## Minimum direct gaps of crystals that contain fluorine

This page collects 10 crystals that contain fluorine together with their minimum direct gaps, which we calculated with PBEsol using VASP. The mean atomic mass is not a result of the calculations but follows directly from the chemical formula.

| crystal | mean atomic mass (u) | minimum direct gap (eV) |
|---|---|---|
| NaGaF4 (Cmcm) | 28 | 5.64 |
| RhF3 (R-3c) | 40 | 0.98 |
| LiZnF3 (cubic perovskite) | 26 | 5.40 |
| Mg3HgF8 (C2/m) | 35 | 3.34 |
| ScZn2Se3F (P-6m2) | 62 | 1.23 |
| KCaF3 (cubic perovskite) | 27 | 6.37 |
| NaZnHF2 (Pmmm) | 25 | 4.11 |
| Ge2OF2 (P4_2/nmc) | 40 | 2.72 |
| KNbF6 (P4_2/mcm) | 31 | 5.58 |
| Na3Ag2F5 (R-3m) | 38 | 1.68 |

The largest minimum direct gap in the table belongs to KCaF3 (6.37 eV), and the smallest to RhF3 (0.98 eV). Crystals with a higher mean atomic mass mostly have a smaller minimum direct gap, although the trend is not strict. The tendency does not hold for NaGaF4 and NaZnHF2. Although the mean atomic mass of NaGaF4 is higher (28 u against 25 u), its minimum direct gap is larger than that of NaZnHF2 (5.64 eV against 4.11 eV).